**Crystals that contain iodine and their calculated density, mean nearest-neighbour distance and formation energy**

This brief covers 15 crystals that contain iodine. Their density, mean nearest-neighbour distance and formation energy, as listed in the table, were calculated with PBEsol in ABINIT.

| crystal | structure | density (g/cm³) | mean nearest-neighbour distance (Å) | formation energy (eV/atom) |
|---|---|---|---|---|
| Li2HIO | Pnma | 2.802 | 1.68 | -1.54 |
| Cs2GeI3Cl3 | R3m | 4.100 | 2.79 | -1.24 |
| K2InBiI6 | Fm-3m | 4.120 | 3.32 | -0.99 |
| Na2HgI4 | I-4 | 4.276 | 2.89 | -0.98 |
| RbPbIBrCl | Pmmm | 4.289 | 3.15 | -1.31 |
| LiI | rock salt | 4.318 | 2.95 | -1.39 |
| Cs2PbI3Cl3 | R3m | 4.537 | 2.97 | -1.22 |
| Sc2BiIO4 | P4/mmm | 5.383 | 2.20 | -2.38 |
| TlPbI2Br | P4/mmm | 5.529 | 3.25 | -0.71 |
| TlPbI2Br | Pmmm | 6.052 | 3.22 | -0.74 |
| Ag2HgI4 | I-4 | 6.083 | 2.80 | -0.43 |
| Ag4IBr3 | Pm-3m | 6.909 | 2.88 | -0.36 |
| Ag4I3Br | Pm-3m | 7.117 | 2.96 | -0.33 |
| RbAu3PI | P3m1 | 7.383 | 2.60 | -0.25 |
| LuCuIN | P3m1 | 8.119 | 2.16 | -0.87 |

The table shows a tendency for density and formation energy to increase together: where the density is higher, the formation energy is mostly higher. The tendency does not hold for Sc2BiIO4 compared with K2InBiI6. Although the density of Sc2BiIO4 is higher, 5.383 g/cm³ as opposed to 4.120 g/cm³, its formation energy of -2.38 eV/atom is lower than the -0.99 eV/atom of K2InBiI6. Of all entries, the formation energy is highest for RbAu3PI, at -0.25 eV/atom, and lowest for Sc2BiIO4, at -2.38 eV/atom.